# Comparing crystals that contain selenium by band gaps

For 13 crystals that contain selenium we calculated the band gaps with TASK in GPAW 26.7.0, and the results are in the table below. These calculations start from structures that had already been relaxed with r2SCAN. Unlike the other columns, the mean atomic mass needs no calculation beyond the formula.

```
crystal      structure  mean atomic mass (u)  band gap (eV)
Mg4ZnSe2S3        Imm2                  41.7          4.507
ZnBe3Se4         P-43m                  51.0          4.046
ZrSeO           P4/nmm                  62.1          1.379
Ca3Te2Se         P-6m2                  75.7          2.883
Ag3PSe4         Pmn2_1                  83.8          1.457
GaAuSiSe4          I-4                  87.2          2.072
TlAgSe2          I-42d                 117.5          0.000
MgHg3Se4            Pm                 117.7          0.809
Tl3AsSe2S           Cm                 125.4          1.733
Cd2Pb2Te3Se       P3m1                 137.6          2.267
TlBiSe2           R-3m                 142.8          1.048
SnPb2Te2Se       P-3m1                 144.5          1.053
Hg6Te3Se2S        P3m1                 148.0          0.000
```

On the whole, the band gap and the mean atomic mass move in opposite directions: a larger band gap tends to come with a lower mean atomic mass. Cd2Pb2Te3Se and ZrSeO do not follow this. The band gap of Cd2Pb2Te3Se is larger (2.267 eV versus 1.379 eV), but its mean atomic mass of 137.6 u is higher than the 62.1 u of ZrSeO.